Formation energy and lattice parameter a of crystals of space group Pmm2

Calculated formation energy and lattice parameter a are tabulated for 6 crystals of space group Pmm2. Calculations were done with PBE+D3 in SIESTA. These calculations do not establish that every crystal listed can be made. Some of them exist only on paper.

```
crystal      formation energy (eV/atom)  a (Å)
Ba2Sr3CdO6                       -2.649   3.67
CsRb6Na5O12                      -1.167   3.93
CsRb3Na2O6                       -1.169   3.94
Cs5Rb6NaO12                      -1.234   4.16
Mg3AsP                           -0.578   4.24
Ga3InSb4                         -0.150   4.45
```

The highest formation energy is found for Ga3InSb4 (-0.150 eV/atom), the lowest for Ba2Sr3CdO6 (-2.649 eV/atom). Where the lattice parameter a is larger, the formation energy is usually higher as well. Against this trend, the formation energy of Cs5Rb6NaO12 (-1.234 eV/atom) is lower than that of CsRb6Na5O12 (-1.167 eV/atom), even though the lattice parameter a of Cs5Rb6NaO12 (4.16 Å) is larger than that of CsRb6Na5O12 (3.93 Å).